Calculated ionisation energy, band gap and electron affinity of films that contain silicon

For 12 films that contain silicon, the ionisation energy, band gap and electron affinity were calculated with LDA using VASP, and the results are collected in the table below. Before these calculations, all structures had been relaxed with r2SCAN.

| crystal | crystal structure | film | ionisation energy (eV) | band gap (eV) | electron affinity (eV) |
|---|---|---|---|---|---|
| Si3Sn(100) | P2/m | 17.1 Å, H-capped | 4.471 | 0.28 | 4.2 |
| SiGe(100) | Iba2 | 10.2 Å, H-capped | 4.271 | 0.21 | 4.1 |
| Y2Si2O7(010) | P2_1/c | 5.4 Å | 6.427 | 3.55 | 2.9 |
| MgGa2SiN4(100) | I-42m | 11.4 Å | 6.208 | 0.20 | 6.0 |
| MgSiN2(11-20) | R-3m | 4.2 Å | 4.251 | 0.50 | 3.8 |
| SiGe2(101) | I4_1/amd | 3.9 Å, H-capped | 5.037 | 1.87 | 3.2 |
| ThSiO4(110) | I4_1/amd | 10.1 Å | 7.308 | 4.12 | 3.2 |
| SiC(11-20) | wurtzite | 7.7 Å, H-capped | 5.278 | 2.90 | 2.4 |
| SiO2(100) | rutile | 10.5 Å | 8.880 | 4.70 | 4.2 |
| GeSiC2(100) | P-4m2 | 4.7 Å, H-capped | 5.055 | 2.63 | 2.4 |
| Si2Ge(100) | Imm2 | 7.8 Å, H-capped | 4.723 | 1.10 | 3.6 |
| SiGe3(11-20) | R3m | 4.0 Å, H-capped | 5.058 | 1.95 | 3.1 |

Of the crystals listed, SiO2(100) has the largest band gap (4.70 eV) and MgGa2SiN4(100) the smallest (0.20 eV). There is a broad tendency for a larger band gap to go with a higher ionisation energy. Compare SiGe2(101) with MgGa2SiN4(100): the former has the larger band gap, at 1.87 eV against 0.20 eV, but its ionisation energy of 5.037 eV is lower than the 6.208 eV of MgGa2SiN4(100). Averaged over the 3 crystals that contain oxygen, the band gap is 4.12 eV. The remaining crystals average 1.29 eV.